## Crystals that contain zinc, formation energy and volume per atom

For 8 crystals that contain zinc I computed the formation energy and volume per atom using optB88-vdW as implemented in CP2K. The values are collected below. The column with mean atomic mass is taken from the formula, not from any calculation. Some of these crystals exist only on paper, and calculations like these do not show which of them can be made.

| crystal | formation energy (eV/atom) | mean atomic mass (u) | volume per atom (Å³) |
|---|---|---|---|
| Mg3ZnSe4 (Pm-3m) | -1.08 | 56.77 | 20.91 |
| ZnCd3SeS3 (Cm) | -0.77 | 72.22 | 25.56 |
| ZnPbS2 (P3m1) | -0.68 | 84.17 | 27.29 |
| ZnCdAsCl (P3m1) | -0.53 | 72.04 | 27.26 |
| ZnPbTe2 (P3m1) | -0.39 | 131.94 | 38.19 |
| Zn3PbTe4 (P3m1) | -0.38 | 114.22 | 33.88 |
| ZnAg2SiSe4 (I-4) | -0.36 | 78.14 | 25.06 |
| ZnCd2Hg3Te6 (P3m1) | -0.25 | 138.13 | 36.10 |

As a rule, a larger volume per atom goes with a higher mean atomic mass in this table. An exception I find is ZnCdAsCl, whose volume per atom (27.26 Å³) is larger than that of ZnAg2SiSe4 (25.06 Å³) while its mean atomic mass (72.04 u) is lower than that of ZnAg2SiSe4 (78.14 u). Mean volume per atom: 36.06 Å³ over the 3 crystals that contain tellurium, 25.22 Å³ over the rest.